This data set holds 10 crystals that contain niobium with their maximum atomic spin moment, formation energy and volume per atom, all calculated with PBE using VASP 6.6.1.

\begin{tabular}{lrrr}
\hline
crystal & max. spin moment of an atom (μB) & formation energy (eV/atom) & volume per atom (Å³) \\
\hline
HfTi2NbO8 (P-4m2) & 0.3 & -2.931 & 10.6 \\
HfNbCrN3 (I4mm) & 2.4 & -1.076 & 10.7 \\
NbV2WO8 (Pmmm) & 1.7 & -2.281 & 11.1 \\
Nb6Mn8Be15 (Fm-3m) & 1.8 & -0.126 & 11.1 \\
Nb2V2MnC3 (P6\_3/mmc) & 3.5 & -0.300 & 12.0 \\
Nb2Cr4Si5 (Ibam) & 0.3 & -0.470 & 13.1 \\
Nb9Fe2Os4 (Cmm2) & 1.2 & -0.156 & 16.3 \\
Nb10Cr3Si (P6\_3/mmc) & 0.0 & 0.077 & 17.2 \\
NbCrSn (Ima2) & 2.5 & 0.171 & 17.9 \\
Nb3Cr2In4 (P6\_3/mcm) & 3.1 & 0.374 & 19.3 \\
\hline
\end{tabular}

A higher formation energy tended to go with a larger volume per atom in this table. Not every pair followed it. Nb6Mn8Be15 had a higher formation energy than Nb2Cr4Si5 (-0.126 eV/atom against -0.470 eV/atom), but a volume per atom of 11.1 Å³, which was smaller than the 13.1 Å³ of Nb2Cr4Si5. Of the crystals in the table, 5 contain chromium. Their mean volume per atom was 15.6 Å³, against 12.2 Å³ for the others. The volume per atom ranged from 10.6 Å³ for HfTi2NbO8 to 19.3 Å³ for Nb3Cr2In4. Some of the crystals listed here exist only on paper. The calculations did not establish whether each of them can be made.